**Results: distance to the site's neighbours, density of states near the Fermi level and change in volume per atom for point defects in crystals that contain vanadium**

Below are the distance to the site's neighbours, density of states near the Fermi level and change in volume per atom for 7 point defects in crystals that contain vanadium. All values are my own calculations, done with PBE in GPAW 26.7.0.

| crystal | crystal structure | defect | mean distance to neighbours (Å) | DOS within 0.4 eV of the Fermi level (states/eV per atom) | change in volume (%) |
|---|---|---|---|---|---|
| VSi5C6 | P-4m2 | 20% Sb | 2.13 | 0.349 | 8.0 |
| VWC2 | Pmm2 | 6.25% B | 2.21 | 0.674 | 0.6 |
| VMn | CsCl type | 6.25% Mo | 2.54 | 0.550 | 1.4 |
| VAl | P4/mmm | 25% Ga | 2.73 | 0.762 | −0.4 |
| VAl3 | I4/mmm | Ge-doped, cell of 36 atoms | 2.77 | 0.314 | −0.1 |
| VGe3 | Pm-3n | Si-doped, cell of 32 atoms | 2.92 | 0.632 | −0.7 |
| Sc3V3Tl2C2 | P-4m2 | 25% Au | 3.05 | 0.630 | −1.2 |

- On the whole, the change in volume per atom is smaller where the distance to the site's neighbours is larger.
- An exception is VMn with 6.25% Mo: its distance to the site's neighbours is larger than that of VWC2 with 6.25% B (2.54 Å against 2.21 Å), yet its change in volume per atom is larger (1.4 % against 0.6 %).
- Of all entries, Sc3V3Tl2C2 with 25% Au comes out with the largest distance to the site's neighbours (3.05 Å). The smallest distance to the site's neighbours is that of VSi5C6 with 20% Sb, at 2.13 Å.